The following table holds calculated cohesive energies for 14 crystals with the zinc-blende structure. The calculations used RPA@HF and were run in VASP. Before these calculations, the structures were relaxed with r2SCAN. The mean atomic mass requires no calculation of the crystal. It follows from the formula alone.

| crystal | mean atomic mass (u) | cohesive energy (eV/atom) |
|---|---|---|
| GaP | 50.35 | 3.4 |
| AlSb | 74.37 | 3.1 |
| GaAs | 72.32 | 3.0 |
| CaSe | 59.52 | 4.0 |
| BP | 20.89 | 4.9 |
| AlN | 20.49 | 5.5 |
| AlAs | 50.95 | 3.5 |
| GaSb | 95.74 | 2.7 |
| GaN | 41.87 | 4.1 |
| AlP | 28.98 | 4.0 |
| ZnTe | 96.49 | 2.2 |
| InP | 72.90 | 3.0 |
| MgSe | 51.64 | 3.4 |
| BAs | 42.87 | 4.3 |

The highest cohesive energy in the table belongs to AlN, the lowest cohesive energy to ZnTe. A higher mean atomic mass is, for the most part, accompanied by a lower cohesive energy.

The tendency does not hold for CaSe and GaP. Although CaSe has a higher mean atomic mass (59.52 u, compared with 50.35 u), its cohesive energy is higher: 4.0 eV/atom against 3.4 eV/atom. The tendency also fails for BAs and AlP. Of the two, BAs has the higher mean atomic mass, at 42.87 u against 28.98 u, while its cohesive energy (4.3 eV/atom) is higher than that of AlP (4.0 eV/atom). One element changing down its group gives the series AlN 5.5 eV/atom, AlP 4.0 eV/atom, AlAs 3.5 eV/atom, AlSb 3.1 eV/atom, and in it the cohesive energy falls without interruption.